This table contains Fermi velocity and lattice parameter a of 11 crystals of space group F-43m. The values come from AM05 calculations run in SIESTA 5.4.2.

```
crystal,mean Fermi velocity (×10⁵ m/s),a (Å)
Li2HgBi,5.58,7.0562
TaNbRuW,3.34,6.3266
TaAgPtRu,4.75,6.2726
TaRuWMo,4.02,6.2712
TiTaRuW,4.75,6.2521
TiAgPtRu,2.40,6.2122
TaVRuW,3.02,6.1869
Li2AuGe,9.93,6.1750
GaAgPtRu,3.36,6.1749
AlAgPtRu,3.34,6.1615
Li2CuGe,9.49,5.9084
```

Li2AuGe has the highest Fermi velocity, at 9.93 ×10⁵ m/s. TiAgPtRu has the lowest, at 2.40 ×10⁵ m/s. No clear relation between lattice parameter a and Fermi velocity is seen in this table. Li2AuGe and GaAgPtRu have nearly the same lattice parameter a (6.1750 Å and 6.1749 Å) but clearly different Fermi velocities (9.93 ×10⁵ m/s and 3.36 ×10⁵ m/s). Averaged over the 8 entries that contain ruthenium, the Fermi velocity is 3.62 ×10⁵ m/s, compared with 8.33 ×10⁵ m/s for the rest.